Calculated values: band gap and ionisation energy of films that contain aluminium

Each of the 10 films that contain aluminium below is given with its band gap and ionisation energy. These were calculated with r2SCAN in the unnamed plane-wave code.

| crystal | crystal structure | film | band gap (eV) | ionisation energy (eV) |
|---|---|---|---|---|
| AlGaBi2(11-20) | P3m1 | 6.7 Å | 0.44 | 4.72 |
| ScAl2InO6(001) | P2_1/c | 7.7 Å | 2.08 | 6.13 |
| Sc2AlInN4(11-20) | R-3m | 7.9 Å | 1.03 | 4.02 |
| YAlInN3(11-20) | P3m1 | 9.7 Å | 0.83 | 3.86 |
| AlSiP3(001) | Pnma | 12.1 Å | 0.66 | 5.33 |
| Li3AlGa2Se3S3(010) | Cm | 5.5 Å | 2.04 | 5.29 |
| Al5As3P2(11-20) | R3m | 4.0 Å | 2.47 | 6.08 |
| ZnAlPS(11-20) | – | 13 Å, P at the surface | 2.17 | 6.05 |
| AlGaInP3(010) | Imm2 | 7.9 Å | 1.52 | 5.60 |
| AlInP2(110) | Pmc2_1 | 10.4 Å | 1.87 | 5.65 |

Where the band gap is larger, the ionisation energy is mostly higher as well. Sc2AlInN4(11-20) and AlSiP3(001) go against this. The band gap of Sc2AlInN4(11-20) is larger, 1.03 eV against 0.66 eV. Yet its ionisation energy is lower, 4.02 eV against 5.33 eV. The table can be split by whether the crystals contain phosphorus. The 5 that do have a mean ionisation energy of 5.74 eV. The others have a mean of 4.80 eV. At 6.13 eV, the ionisation energy of ScAl2InO6(001) is the highest here. The ionisation energy of YAlInN3(11-20), 3.86 eV, is the lowest.